Using HSE06+BSE in VASP 6.6.1, refractive indices at 589 nm with excitons were calculated for 7 crystals that contain strontium, and the table gives the results. All structures come from an earlier relaxation with PBEsol, a different method. Mean atomic masses are taken from the formula and are not results of the calculations.

```
crystal    structure  refractive index at 589 nm, with excitons  mean atomic mass (u)
BaSrTi2O6       Imm2                                        2.5                  41.7
SrZrO3           R3c                                        2.1                  45.4
Sr2SnO4         Cmce                                        2.0                  51.1
SrSnO3          R-3c                                        2.1                  50.9
SrHfO3          R-3c                                        2.1                  62.8
BaSrZr2O6        R3m                                        2.2                  50.3
SrMg2O3         Immm                                        1.9                  30.7
```

No clear link between the mean atomic mass and the refractive index at 589 nm with excitons can be seen here. Looking at the refractive index at 589 nm with excitons alone, the range runs from 1.9 for SrMg2O3 to 2.5 for BaSrTi2O6.